For 13 hafnium-doped crystals we calculated the distance to the site's neighbours and substitution energy with PET-OMAD-S in UPET 0.3.1, and the table collects those values.

```
crystal      crystal structure                      defect  mean distance to neighbours (Å)  substitution energy (eV)
TaN                    WC type  Hf-doped, cell of 36 atoms                           2.2476                    -0.595
Ti3Co2NiSi3               Amm2  Hf-doped, cell of 36 atoms                           2.8357                     0.115
TaNbN2                     P-6  Hf-doped, cell of 36 atoms                           2.0770                    -0.575
NbMoB4                  P6/mmm  Hf-doped, cell of 24 atoms                           2.4338                    -0.885
VB2                     P6/mmm  Hf-doped, cell of 24 atoms                           2.3529                    -0.039
YScInN3                   P3m1  Hf-doped, cell of 24 atoms                           2.2448                    -0.415
Y2Sc2AlN5                  R3m  Hf-doped, cell of 30 atoms                           2.2348                    -1.114
Zr3NbC4                   R-3m  Hf-doped, cell of 32 atoms                           2.3034                    -0.120
Y4As2S3                  P-6m2  Hf-doped, cell of 27 atoms                           2.4695                     1.295
TaNb2Ru2W                 P4mm  Hf-doped, cell of 24 atoms                           2.7848                    -0.220
ZrAg                      R-3m  Hf-doped, cell of 32 atoms                           2.9964                     0.070
ZrTe                   WC type  Hf-doped, cell of 36 atoms                           2.8847                     0.461
BiVO4                   I4_1/a  Hf-doped, cell of 24 atoms                           1.9772                    -0.891
```

If you sort by distance to the site's neighbours, you'll see that the substitution energy mostly goes up along with it, so a larger distance to the site's neighbours tends to come with a higher substitution energy. Not every crystal fits, though. Hf-doped NbMoB4 has a distance to the site's neighbours of 2.4338 Å against 2.2448 Å for Hf-doped YScInN3, but its substitution energy, at -0.885 eV, is lower than the -0.415 eV of Hf-doped YScInN3. For substitution energy, the two ends are Hf-doped Y4As2S3 at 1.295 eV and Hf-doped Y2Sc2AlN5 at -1.114 eV. For the substitution energy, the 4 crystals that contain nitrogen give a mean of -0.675 eV, and all the others a mean of -0.024 eV.